## Change in volume per atom, distance to the site's neighbours and substitution energy of cadmium-doped crystals that contain aluminium

The table lists change in volume per atom, distance to the site's neighbours and substitution energy for 17 cadmium-doped crystals that contain aluminium, calculated at the PET-MAD-S 1.6 level with UPET.

| crystal | crystal structure | defect | change in volume (%) | mean distance to neighbours (Å) | substitution energy (eV) |
|---|---|---|---|---|---|
| Al5GaPN5 | P3m1 | Cd-doped, cell of 36 atoms | 2.8 | 2.208 | 4.0 |
| AlGa2AsN2 | P3m1 | Cd-doped, cell of 24 atoms | 3.0 | 2.240 | 2.4 |
| ScAlGaN3 | I4mm | Cd-doped, cell of 30 atoms | 2.6 | 2.295 | 2.5 |
| Al2InP3 | P3m1 | Cd-doped, −2.4% biaxial strain in the (0001) plane, cell of 24 atoms | 0.2 | 2.484 | 0.8 |
| AlP | zinc blende | Cd-doped, cell of 32 atoms | 1.5 | 2.520 | 1.7 |
| AlGaAsP | Pmm2 | Cd-doped, cell of 32 atoms | 1.3 | 2.544 | 1.5 |
| Al2AsP | R3m | Cd-doped, cell of 28 atoms | 1.4 | 2.564 | 1.6 |
| AlGaIn2As4 | Pmm2 | Cd-doped, cell of 32 atoms | 1.0 | 2.617 | 0.7 |
| AlGa3SbAs3 | Pm | Cd-doped, cell of 32 atoms | 1.0 | 2.620 | 1.0 |
| Sc2AlSi2 | P4/mbm | Cd-doped, cell of 30 atoms | 1.0 | 2.666 | 0.5 |
| AlAgSe2 | I2_12_12_1 | Cd-doped, −1.5% biaxial strain in the (100) plane, cell of 32 atoms | 0.4 | 2.679 | -0.2 |
| AlPd | P2_13 | Cd-doped, cell of 32 atoms | 1.5 | 2.717 | 1.4 |
| BaAl4 | I4/mmm | Cd-doped, −1.5% biaxial strain in the (001) plane, cell of 25 atoms | 0.8 | 2.748 | 0.1 |
| GaAlSb2 | R3m | Cd-doped, cell of 28 atoms | 1.1 | 2.775 | 0.4 |
| AlGaInSb3 | P3m1 | Cd-doped, +1% biaxial strain in the (0001) plane, cell of 24 atoms | -0.2 | 2.778 | 0.4 |
| Al | I4/mmm | Cd-doped, cell of 36 atoms | 1.2 | 2.885 | 0.6 |
| Al3In | I4/mmm | Cd-doped, cell of 32 atoms | 1.1 | 3.011 | 0.1 |

Crystals with a larger distance to the site's neighbours mostly have a lower substitution energy. An exception is Cd-doped Al: its distance to the site's neighbours is larger than that of Cd-doped AlAgSe2 (2.885 Å against 2.679 Å), yet its substitution energy is higher (0.6 eV against -0.2 eV). The trend also fails for Cd-doped Al2AsP versus Cd-doped Al2InP3, where the larger distance to the site's neighbours of Cd-doped Al2AsP (2.564 Å vs. 2.484 Å) is accompanied by a higher substitution energy (1.6 eV vs. 0.8 eV). The substitution energy is highest for Cd-doped Al5GaPN5, at 4.0 eV, and lowest for Cd-doped AlAgSe2, at -0.2 eV. The 3 crystals that contain nitrogen have a mean substitution energy of 3.0 eV, against 0.8 eV for the rest.

Only neutral defects are considered, with atoms exchanged with the pure elements.